**Point defects in crystals that contain zirconium: outward shift of the neighbours, defect formation energy and maximum shift of a host atom**

Take 14 point defects in crystals that contain zirconium. Their outward shift of the neighbours, defect formation energy and maximum shift of a host atom were worked out with MACE-MPA-0+D3(BJ) in MACE, and that is what the table shows.

| crystal | crystal structure | defect | mean outward shift of neighbours (Å) | defect formation energy (eV) | max. shift of a host atom (Å) |
|---|---|---|---|---|---|
| ZrHf2Se6 | P-3m1 | Hf-on-Zr antisite, cell of 36 atoms | 0.0 | -0.1 | 0.023 |
| ZrHf3O8 | I-42m | Zr-on-Hf antisite (site 2 of 2), cell of 48 atoms | 0.0 | 0.6 | 0.030 |
| ZrHf2TiO8 | C2/m | Zr-on-Hf antisite, cell of 36 atoms | 0.0 | 0.7 | 0.035 |
| ZrHf2SeS5 | P3m1 | Se vacancy, cell of 35 atoms | 0.1 | 3.1 | 0.109 |
| ZrHfSe2S2 | P3m1 | Se vacancy (next to 3 Zr), cell of 23 atoms | 0.1 | 2.7 | 0.116 |
| ZrSO | P4/nmm | S vacancy, cell of 23 atoms | 0.0 | 3.2 | 0.122 |
| ZrHf3Te3Se5 | Pm | Te vacancy (site 2 of 3), cell of 23 atoms | 0.1 | 2.6 | 0.126 |
| Sr2ZrTiO6 | I4/m | O vacancy (site 2 of 2), cell of 39 atoms | 0.1 | 5.6 | 0.137 |
| Ba2ZrTiO6 | Fm-3m | Zr vacancy, cell of 39 atoms | 0.1 | 14.9 | 0.154 |
| ZrTi2Pb3O9 | Pmm2 | O vacancy (site 5 of 6), cell of 29 atoms | 0.0 | 5.3 | 0.242 |
| ZrSeS | Imma | S vacancy, cell of 23 atoms | 0.3 | 2.7 | 0.319 |
| ZrI2Cl2 | P2/c | Cl vacancy, cell of 29 atoms | 0.3 | 3.3 | 0.353 |
| ZrTiPb2O6 | Pmm2 | O vacancy (next to 1 Ti and 1 Zr), cell of 29 atoms | 0.0 | 5.0 | 0.474 |
| ZrHfO4 | Pc | Zr vacancy, cell of 23 atoms | 0.2 | 15.7 | 0.755 |

Looking across the table, a larger maximum shift of a host atom tends to come with a higher defect formation energy. Compare the Te vacancy in ZrHf3Te3Se5 with the Se vacancy in ZrHf2SeS5. The maximum shift of a host atom is larger for the Te vacancy in ZrHf3Te3Se5 (0.126 Å against 0.109 Å), but the defect formation energy of the Te vacancy in ZrHf3Te3Se5 is lower (2.6 eV against 3.1 eV). Of all the crystals here, the maximum shift of a host atom is largest for the Zr vacancy in ZrHfO4 (0.755 Å) and smallest for the Hf-on-Zr antisite in ZrHf2Se6 (0.023 Å). We treat the defects as neutral, and the energies refer to exchanging atoms with the pure elements.